# Calculated shear modulus and bulk modulus for crystals that contain cobalt

In this experiment 17 crystals that contain cobalt were calculated with PBEsol in the unnamed plane-wave code, and their shear modulus and bulk modulus are set out below. Unlike the other quantities, the mean atomic mass requires no calculation beyond the formula.

| crystal | shear modulus (GPa) | bulk modulus (GPa) | mean atomic mass (u) |
|---|---|---|---|
| CoPtSi (half-Heusler) | 79.20 | 221.6 | 94 |
| AlCoCu2 (P4mm) | 53.89 | 172.7 | 53 |
| CoSi (P2_13) | 127.82 | 241.1 | 44 |
| V6CoRh (Pm-3) | 115.43 | 233.0 | 58 |
| NbCo3 (Cu3Au type) | 144.56 | 262.1 | 67 |
| V7Co (I4/mmm) | 70.27 | 211.1 | 52 |
| ScMnCo (Imma) | 68.01 | 168.3 | 53 |
| LiCoO2 (R-3m) | 90.22 | 157.9 | 24 |
| TiZnCo6C2 (P4/mmm) | 118.56 | 257.0 | 49 |
| La2MnCoO6 (R-3) | 50.63 | 179.7 | 49 |
| Nb2Co3Mo (R-3m) | 111.43 | 251.8 | 76 |
| Ga2CoNi (P4mm) | 56.73 | 187.7 | 64 |
| LiCo2Sn (Heusler) | 72.48 | 142.6 | 61 |
| NbCo6Mo (P-6m2) | 142.84 | 280.9 | 68 |
| NbCoRu (Imma) | 112.37 | 270.1 | 84 |
| Nb6CoRh (Pm-3) | 90.39 | 213.2 | 90 |
| Co4SiGe3 (Cm) | 97.79 | 179.4 | 60 |

On the whole, the bulk modulus is higher where the shear modulus is higher. The tendency fails for LiCoO2 relative to Ga2CoNi: the shear modulus is higher for LiCoO2 (90.22 GPa, as against 56.73 GPa), whereas the bulk modulus is lower (157.9 GPa, as against 187.7 GPa). A mean bulk modulus of 255.6 GPa is found for the 5 crystals that contain niobium, and of 196.0 GPa for the rest.